## Calculated density and volume per atom of crystals of space group Cc

The table below lists density and volume per atom for 11 crystals of space group Cc, all calculated with SevenNet-l3i5 in SevenNet.

| crystal | density (g/cm³) | volume per atom (Å³) |
|---|---|---|
| GaSbTe3 | 5.30 | 36.0 |
| CdGeAsP | 4.88 | 24.7 |
| CdSiAsP | 4.39 | 23.3 |
| SiO2 | 2.10 | 15.8 |
| ZrSiN2O | 3.44 | 15.7 |
| HfSiN2O | 5.43 | 15.3 |
| TiSiN2O | 2.76 | 14.4 |
| NbBiO5 | 6.69 | 13.5 |
| WSnO5 | 7.20 | 12.6 |
| AlGa2N3 | 5.08 | 11.4 |
| Si2GeN4 | 4.24 | 10.3 |

WSnO5 shows the highest density in the table (7.20 g/cm³), while SiO2 shows the lowest (2.10 g/cm³). Sorting the table by volume per atom does not bring the densities into any clear order. Mean atomic mass in u, divided by volume per atom in Å³ and multiplied by 1.6605, gives the density in g/cm³. Split by whether they contain silicon, the crystals give mean densities of 3.73 g/cm³ for the 6 that do and 5.83 g/cm³ for the others. Down one group of the periodic table, with only one element changed, the density rises at each step: TiSiN2O 2.76 g/cm³, ZrSiN2O 3.44 g/cm³, HfSiN2O 5.43 g/cm³.